### Crystals of space group P-6m2 that contain carbon: volume per atom, density and density of states near the Fermi level

Calculations with r2SCAN, carried out in VASP 6.6.1, yielded the volume per atom, density and density of states near the Fermi level of the 11 crystals of space group P-6m2 that contain carbon shown in the table. The mean atomic mass listed in the table is obtained from the formula alone.

| crystal | volume per atom (Å³) | density (g/cm³) | DOS within 0.2 eV of the Fermi level (states/eV per atom) | mean atomic mass (u) |
|---|---|---|---|---|
| WMo2C3 | 10.407 | 10.950 | 0.2 | 68.63 |
| W2MoC3 | 10.435 | 13.252 | 0.2 | 83.28 |
| Nb4VC2N3 | 10.876 | 7.460 | 0.5 | 48.86 |
| TaVCN | 11.604 | 9.227 | 0.5 | 64.48 |
| HfWC2 | 13.170 | 12.178 | 0.3 | 96.59 |
| MgTiInC | 16.247 | 5.085 | 0.3 | 49.75 |
| MgHfInC | 17.892 | 7.648 | 0.3 | 82.41 |
| ScIn3C3 | 17.916 | 5.633 | 0.6 | 60.78 |
| MgZrInC | 18.397 | 5.469 | 0.3 | 60.59 |
| Na4SrCS | 23.372 | 2.270 | 0.2 | 31.95 |
| Na4SrSeC | 24.381 | 2.632 | 0.2 | 38.65 |

As a rule, crystals whose mean atomic mass is higher also have a higher density. The tendency is not followed by MgZrInC and Nb4VC2N3. Although the mean atomic mass of MgZrInC is higher (60.59 u against 48.86 u), its density is lower than that of Nb4VC2N3 (5.469 g/cm³ against 7.460 g/cm³). The lower density of MgZrInC compared with Nb4VC2N3, despite its heavier atoms, is explained by the greater volume per atom, 18.397 Å³ against 10.876 Å³. The highest density in the table is found for W2MoC3 (13.252 g/cm³), the lowest for Na4SrCS (2.270 g/cm³). Crystals that contain tungsten, 3 in number, average 12.127 g/cm³ in density, while the remaining crystals average 5.678 g/cm³. The density increases at every step of the series MgTiInC 5.085 g/cm³, MgZrInC 5.469 g/cm³, MgHfInC 7.648 g/cm³, in which a single element moves down its group.